Below are the maximum zone-centre phonon frequency without LO shift and minimum optical phonon frequency of 10 crystals of space group P-3m1. None of these numbers comes from experiment. They were all calculated in MACE 0.3.16 at the MACE-MPA-0+D3(BJ) level.

| crystal | max. phonon at Γ, no LO shift (cm⁻¹) | min. optical phonon at Γ (cm⁻¹) |
|---|---|---|
| ZrSb2H2O6 | 1958 | -88.27 |
| KNaSeO4 | 900 | -26.60 |
| BaHfSb2O8 | 900 | -83.86 |
| Al2HgSiO6 | 868 | 41.17 |
| LaAl2BiO6 | 821 | 70.09 |
| Gd2O3 | 464 | 96.23 |
| Al2SeS | 423 | 34.13 |
| ZrHfSe2S2 | 314 | 22.87 |
| CaZn2P2 | 301 | 97.89 |
| Mg2CdAs2 | 275 | 58.50 |

In this set, CaZn2P2 has the highest minimum optical phonon frequency: 97.89 cm⁻¹. ZrSb2H2O6 lies at the other end, with -88.27 cm⁻¹. The maximum zone-centre phonon frequency without LO shift and the minimum optical phonon frequency tend to move in opposite directions in this table. A crystal with a higher maximum zone-centre phonon frequency without LO shift will most often have a lower minimum optical phonon frequency. A few may break the pattern. The trend does not hold for every pair. Compare LaAl2BiO6 with ZrHfSe2S2. The maximum zone-centre phonon frequency without LO shift of LaAl2BiO6 is 821 cm⁻¹, that of ZrHfSe2S2 is 314 cm⁻¹. But the minimum optical phonon frequency of LaAl2BiO6 is higher, at 70.09 cm⁻¹ against 22.87 cm⁻¹. Look also at Gd2O3 and Mg2CdAs2. Here Gd2O3 has the higher maximum zone-centre phonon frequency without LO shift of the two, with 464 cm⁻¹ against 275 cm⁻¹. Still, its minimum optical phonon frequency of 96.23 cm⁻¹ is higher than the 58.50 cm⁻¹ found for Mg2CdAs2. If a phonon frequency here is negative, treat it as imaginary. Imaginary frequencies show that the structure cannot stay stable in the form given.